# Lattice thermal conductivity at 300 K and Grüneisen parameter of crystals of space group I-4m2

For 10 crystals of space group I-4m2 I have computed the lattice thermal conductivity at 300 K and Grüneisen parameter with PET-OMAD-S, using UPET. The results are collected in the table below.

| crystal | lattice thermal conductivity at 300 K (W/(m K)) | Grüneisen parameter at 300 K |
|---|---|---|
| AlGa2As3 | 27 | 0.63 |
| Ga2InP3 | 42 | 0.62 |
| B3PN2 | 199 | 0.95 |
| AlB2AsP2 | 108 | 0.74 |
| AlGa2AsP2 | 25 | 0.61 |
| Mg2CdS3 | 9 | 0.54 |
| AlGa2P3 | 43 | 0.56 |
| AlGa2Sb3 | 28 | 0.69 |
| AlGa2N3 | 104 | 0.84 |
| Al2InAsP2 | 23 | 0.48 |

A higher lattice thermal conductivity at 300 K goes, in most cases, with a larger Grüneisen parameter. A counterexample: AlGa2P3 (lattice thermal conductivity at 300 K 43 W/(m K), Grüneisen parameter 0.56) and AlGa2As3 (lattice thermal conductivity at 300 K 27 W/(m K), Grüneisen parameter 0.63). The lattice thermal conductivity at 300 K of AlGa2P3 is higher, yet its Grüneisen parameter is smaller.